Below are the calculated band gap and density of 8 crystals of space group P1. The calculations used PBE as implemented in the unnamed code.

| crystal | band gap (eV) | density (g/cm³) |
|---|---|---|
| Cu3Ag2RhIr6 | 0.00 | 15.94 |
| Ta3AlSn2Bi2O16 | 2.68 | 8.58 |
| In3P2 | 0.00 | 5.21 |
| YAl3N4 | 2.81 | 3.85 |
| ScAl3N4 | 3.53 | 3.27 |
| Be3S5 | 1.15 | 2.33 |
| RbH2 | 3.17 | 2.29 |
| H4C6NClO2 | 3.25 | 1.32 |

Although the density of Be3S5 (2.33 g/cm³) is close to that of RbH2 (2.29 g/cm³), the two differ noticeably in band gap, with 1.15 eV against 3.17 eV. In most pairs of crystals, the one with the higher density has the smaller band gap. The comparison of YAl3N4 with Be3S5 runs against the tendency: the density of YAl3N4 is higher (3.85 g/cm³ against 2.33 g/cm³), whereas its band gap is larger (2.81 eV against 1.15 eV). Separating the table into crystals that contain nitrogen and those that do not gives mean band gaps of 3.20 eV for the 3 in the first group and 1.40 eV for the rest.

With PBE, calculated band gaps tend to be smaller than measured values. Not every crystal in this set has necessarily been made, and some exist only on paper. Calculations of this kind cannot settle whether they can be.